**Calculated values of band gap, electron affinity, ionisation energy and surface energy for films with (100) faces**

For 11 films with (100) faces, we calculated the band gap, electron affinity, ionisation energy and surface energy with PBEsol, using VASP. The results are given below.

| crystal | crystal structure | film | band gap (eV) | electron affinity (eV) | ionisation energy (eV) | surface energy (J/m²) |
|---|---|---|---|---|---|---|
| BaCdPF(100) | P4/nmm | 6.4 Å | 0.74 | 3.0 | 3.737 | 0.7 |
| Ca2PtO4(100) | Pbam | 11.4 Å | 0.49 | 3.7 | 4.182 | 1.9 |
| BaLiTeF(100) | P4/nmm | 4.5 Å | 2.21 | 2.6 | 4.835 | 0.5 |
| Ga3AsP2(100) | Imm2 | 5.8 Å | 0.24 | 5.0 | 5.251 | 0.9 |
| AlGa2In3P6(100) | C2 | 18.0 Å | 1.17 | 4.2 | 5.334 | 0.7 |
| Ag5Br2Cl3(100) | Immm | 5.9 Å | 0.54 | 4.8 | 5.383 | 0.4 |
| LaInO3(100) | Pnma | 5.9 Å | 2.27 | 3.2 | 5.447 | 1.0 |
| Zn3CdHgSe5(100) | Imm2 | 4.1 Å | 1.71 | 3.8 | 5.462 | 0.3 |
| MgZn3Hg2O6(100) | C2 | 10.1 Å | 0.75 | 5.1 | 5.889 | 0.6 |
| Cd3Br4F2(100) | I4/mmm | 7.9 Å | 2.33 | 4.8 | 7.135 | 0.1 |
| NaBF4(100) | Cmcm | 6.8 Å | 7.86 | 1.5 | 9.385 | 0.1 |

- The ionisation energy is highest for NaBF4(100) (9.385 eV) and lowest for BaCdPF(100) (3.737 eV).
- The surface energy mostly decreases as the ionisation energy increases.
- LaInO3(100) departs from this trend. Its ionisation energy is higher than that of BaLiTeF(100) (5.447 eV against 4.835 eV), yet its surface energy is higher (1.0 J/m² against 0.5 J/m²).